This memo covers 15 oxygen vacancies. For each one the table gives maximum shift of a host atom, outward shift of the neighbours and defect formation energy, as calculated with SevenNet-0 in SevenNet 0.13.0.

```
crystal     crystal structure                                                                                        defect  max. shift of a host atom (Å)  mean outward shift of neighbours (Å)  defect formation energy (eV)
ZrHfSiGeO8              I-4m2                                                    O vacancy (next to 1 Ge), cell of 35 atoms                          0.467                                 −0.39                           3.7
InBO3                    R-3c                                                                   O vacancy, cell of 39 atoms                          0.299                                 −0.04                           5.4
Hf2TiNbO8                Pmmm                                           O vacancy (next to 2 Hf and 1 Nb), cell of 35 atoms                          0.151                                 −0.04                           6.2
AlGaIn2O6               P-6m2                                           O vacancy (next to 1 Ga and 3 In), cell of 29 atoms                          0.272                                 −0.02                           4.4
Mg5ZnO6                 P-6m2                                                     O vacancy (site 1 of 4), cell of 35 atoms                          0.082                                  0.00                           6.4
HfO2                 P4_2/mnm                                                                   O vacancy, cell of 23 atoms                          0.099                                  0.05                           7.2
BaZrO3                 I4/mcm                                                     O vacancy (site 1 of 2), cell of 29 atoms                          0.087                                  0.05                           6.2
NbO2                   I4_1/a                                                     O vacancy (site 2 of 2), cell of 23 atoms                          0.129                                  0.06                           1.5
Sr2ZrRuO6                I4/m                                                     O vacancy (4-fold site), cell of 29 atoms                          0.311                                  0.10                           4.0
SrTiO3       cubic perovskite                                                                   O vacancy, cell of 39 atoms                          0.134                                  0.10                           4.9
Sc2O3                    C2/m                                                     O vacancy (site 4 of 5), cell of 29 atoms                          0.119                                  0.10                           6.7
HfTi3O8                 P-4m2                                                     O vacancy (site 3 of 4), cell of 47 atoms                          0.270                                  0.11                           5.1
ZnIn4CdO8               F-43m                                           O vacancy (next to 3 In and 1 Zn), cell of 27 atoms                          0.543                                  0.12                           3.8
ScTaO4                   Cmmm  O vacancy (next to 1 Sc and 2 Ta), −1.6% biaxial strain in the (001) plane, cell of 23 atoms                          0.209                                  0.18                           5.5
BaSrTi2O6                P4mm                                                     O vacancy (site 4 of 4), cell of 29 atoms                          0.258                                  0.26                           5.2
```

Knowing the outward shift of the neighbours of a crystal here tells you little about its defect formation energy. Averaged over the 3 crystals that contain zirconium, the outward shift of the neighbours is −0.08 Å. The others average 0.07 Å.